## Table of formation energy and minimum direct gap for crystals of three elements

This table holds calculated values for 9 crystals of three elements. It gives their formation energy and minimum direct gap. r2SCAN in VASP 6.6.1 was used.

| crystal | structure | formation energy (eV/atom) | minimum direct gap (eV) |
|---|---|---|---|
| Ge8Te5Se3 | Cm | -0.08 | 0.548 |
| Rb3LiO2 | Pn-3m | -1.00 | 1.476 |
| TaInPt | half-Heusler | -0.51 | 1.234 |
| InPO4 | Cmmm | -1.77 | 1.773 |
| Li4SO | P-43m | -1.47 | 3.552 |
| Na4SeS | P4/mmm | -1.28 | 2.858 |
| ZrPN3 | Amm2 | -1.03 | 0.966 |
| Ca5ZnO6 | Amm2 | -2.84 | 2.871 |
| Zr2N2O | I4/mmm | -2.41 | 2.382 |

The formation energy ranges from -2.84 eV/atom for Ca5ZnO6 to -0.08 eV/atom for Ge8Te5Se3. The minimum direct gap and the formation energy tend to move in opposite directions. A larger minimum direct gap mostly goes with a lower formation energy. One exception is Li4SO. It has a larger minimum direct gap than Zr2N2O (3.552 eV against 2.382 eV), but a higher formation energy (-1.47 eV/atom against -2.41 eV/atom). A further exception is Na4SeS compared with InPO4. The minimum direct gap of Na4SeS is larger, 2.858 eV compared with 1.773 eV. Yet its formation energy, -1.28 eV/atom, is higher than the -1.77 eV/atom of InPO4. The minimum direct gap of Na4SeS is 2.858 eV, that of Ca5ZnO6 is 2.871 eV. These are almost equal. The formation energy, however, is -1.28 eV/atom for Na4SeS and -2.84 eV/atom for Ca5ZnO6. The mean formation energy is -1.90 eV/atom for the crystals that contain oxygen. There are 5 of them. The mean for all other crystals is -0.72 eV/atom.